**Table of transverse speed of sound and elastic constant C33 for crystals of four elements**

This entry holds the transverse speed of sound and elastic constant C33 of 6 crystals of four elements, as calculated with r2SCAN in the unnamed code.

| crystal | structure | transverse speed of sound (km/s) | C33 (GPa) |
|---|---|---|---|
| Cd2BiSbO6 | R3 | 2.3 | 142.49 |
| AlInSbAs | P3m1 | 2.5 | 119.83 |
| AlInAsP | P3m1 | 3.0 | 151.41 |
| Cu2ZnSnS4 | I-42m | 2.6 | 103.40 |
| ZnAg2SnS4 | I-42m | 1.9 | 86.88 |
| Zn2GaPN4 | I-4 | 4.4 | 284.20 |

The highest transverse speed of sound in the table belongs to Zn2GaPN4 (4.4 km/s), the lowest to ZnAg2SnS4 (1.9 km/s). On the whole, the transverse speed of sound rises with the elastic constant C33: where the elastic constant C33 is higher, the transverse speed of sound is mostly higher too. Compare Cd2BiSbO6 and Cu2ZnSnS4: elastic constant C33 142.49 GPa and 103.40 GPa, transverse speed of sound 2.3 km/s and 2.6 km/s. Here the crystal with the higher elastic constant C33 has the lower transverse speed of sound, against the trend.